This table gives calculated volume per atom and density for 18 crystals that contain oxygen. The calculations used PET-MAD-S 1.6 and were run in UPET. Unlike the other columns, the mean atomic mass needs no calculation. The formula gives it.

```
crystal    structure  volume per atom (Å³)  mean atomic mass (u)  density (g/cm³)
RhIrO4          Cmmm                 10.53                    60            9.442
Ta2O5           C2/c                 11.94                    63            8.781
HfTeH2O6         R-3                  9.08                    40            7.392
Ba2ZrPbO6      Fm-3m                 15.33                    67            7.245
LuBO3           R-3c                 11.27                    47            6.887
WTeO6         P4/mbm                 13.01                    51            6.501
BaHgO2          R-3m                 23.85                    92            6.440
Zn2CdO3       Cmc2_1                 13.10                    49            6.151
NbO2          rutile                 11.79                    42            5.863
ReMoO6        P2_1/m                 13.41                    47            5.853
As2O3          P-3m1                 11.56                    40            5.684
InBO3           R-3c                 10.49                    35            5.497
MgCdMo2O8         P2                 11.69                    38            5.404
TaNb2VO10         Pm                 13.48                    41            5.082
ScAl2GaO6      P-3m1                  9.94                    26            4.420
CO2           P3_221                  7.10                    15            3.430
V2O5            Pmmn                 12.92                    26            3.341
SiCO4           P2_1                 10.55                    17            2.731
```

As a rule, a higher mean atomic mass comes with a higher density here, with some exceptions. The tendency does not hold for Zn2CdO3 and HfTeH2O6. With 49 u, Zn2CdO3 has a higher mean atomic mass than HfTeH2O6 (40 u), while its density, 6.151 g/cm³, is lower than that of HfTeH2O6 (7.392 g/cm³). The volume per atom explains it. For Zn2CdO3 it is 13.10 Å³, for HfTeH2O6 only 9.08 Å³, so Zn2CdO3 ends up less dense despite its heavier atoms. Likewise, BaHgO2 has a higher mean atomic mass than RhIrO4, at 92 u against 60 u, and still a lower density, at 6.440 g/cm³ against 9.442 g/cm³. BaHgO2 has heavier atoms than RhIrO4, yet it is less dense. Its atoms just take up more space: 23.85 Å³ each for BaHgO2, 10.53 Å³ for RhIrO4. The density is highest for RhIrO4 (9.442 g/cm³) and lowest for SiCO4 (2.731 g/cm³).

These calculations do not show whether all of these crystals can be made. Some of them exist only on paper.